Crystals of three elements: band gaps

Below are band gaps for 13 crystals of three elements. The values come from PBE+D3(BJ) calculations run in GPAW 26.7.0. These calculations used structures already relaxed with PBE. Unlike the other columns, the mean atomic mass needs no calculation. The formula fixes it.

| crystal | structure | band gap (eV) | mean atomic mass (u) |
|---|---|---|---|
| Ga5InN6 | R3 | 1.3 | 45.62 |
| Zn3CdO4 | Pm-3m | 0.0 | 46.57 |
| Al3Sb2As | P3m1 | 0.4 | 66.56 |
| Ga2AsN | P3m1 | 0.0 | 57.09 |
| GaAlAs2 | Ima2 | 0.8 | 61.64 |
| SrIn2S4 | Cccm | 2.2 | 63.64 |
| Ca2Hg3Ge | R-3m | 0.0 | 125.76 |
| InCuAu | Cmcm | 0.0 | 125.11 |
| LiCuH2 | I-42d | 1.9 | 18.13 |
| Ba3Cd2Bi3 | P-4m2 | 0.0 | 157.97 |
| Ca3CdF8 | Cmmm | 5.0 | 32.05 |
| LaAlO3 | cubic perovskite | 3.5 | 42.78 |
| LiIO3 | P6_3 | 3.4 | 36.37 |

Mean atomic mass and band gap tend to move in opposite directions. A higher mean atomic mass usually comes with a smaller band gap. The tendency does not always hold. For Al3Sb2As, the mean atomic mass is higher than for Zn3CdO4 (66.56 u against 46.57 u), and still its band gap is larger (0.4 eV against 0.0 eV).